Density of states near the Fermi level and maximum shift of a host atom of point defects in crystals that contain phosphorus: calculated values

Please find below the density of states near the Fermi level and maximum shift of a host atom of 13 point defects in crystals that contain phosphorus, which I calculated with PBEsol in Quantum ESPRESSO.

```
crystal   crystal structure                                       defect  DOS within 0.4 eV of the Fermi level (states/eV per atom)  max. shift of a host atom (Å)
CaCo2P2              I4/mmm                 Ca vacancy, cell of 24 atoms                                                       0.67                            0.0
Nb2PC              P6_3/mmc                  C vacancy, cell of 31 atoms                                                       0.32                            0.1
WP                   I4_1md                  P vacancy, cell of 35 atoms                                                       0.50                            0.1
YPbPS                P4/mmm            S-on-P antisite, cell of 32 atoms                                                       0.13                            0.1
Zr6P2O                 C2/m  Zr vacancy (15-fold site), cell of 26 atoms                                                       0.64                            0.1
ZrP               rock salt                  P vacancy, cell of 31 atoms                                                       0.47                            0.1
Al2InPN2               P3m1                  P vacancy, cell of 23 atoms                                                       0.13                            0.2
RbTiPBr2              P-6m2           Ti-on-P antisite, cell of 35 atoms                                                       0.43                            0.2
ScRuP                 P-62m          Sc-on-Ru antisite, cell of 27 atoms                                                       0.41                            0.2
Sr2Y2P2C              P-6m2    Y vacancy (3-fold site), cell of 27 atoms                                                       0.37                            0.3
AlGaPN                 Pmm2            Al interstitial, cell of 33 atoms                                                       0.11                            0.6
In2BP2N                P3m1             O interstitial, cell of 25 atoms                                                       0.10                            0.8
SiP2                   Pa-3             B interstitial, cell of 25 atoms                                                       0.11                            0.8
```

At 0.67 states/eV per atom, the density of states near the Fermi level of the Ca vacancy in CaCo2P2 is the highest in the table. That of the O interstitial in In2BP2N, at 0.10 states/eV per atom, is the lowest. Crystals with a higher density of states near the Fermi level tend, on the whole, to have a smaller maximum shift of a host atom. For the Ti-on-P antisite in RbTiPBr2 and the S-on-P antisite in YPbPS the tendency is reversed. The density of states near the Fermi level is 0.43 states/eV per atom for the Ti-on-P antisite in RbTiPBr2 and 0.13 states/eV per atom for the S-on-P antisite in YPbPS, while the maximum shift of a host atom is 0.2 Å and 0.1 Å, so that the maximum shift of a host atom of the Ti-on-P antisite in RbTiPBr2 is larger despite its higher density of states near the Fermi level.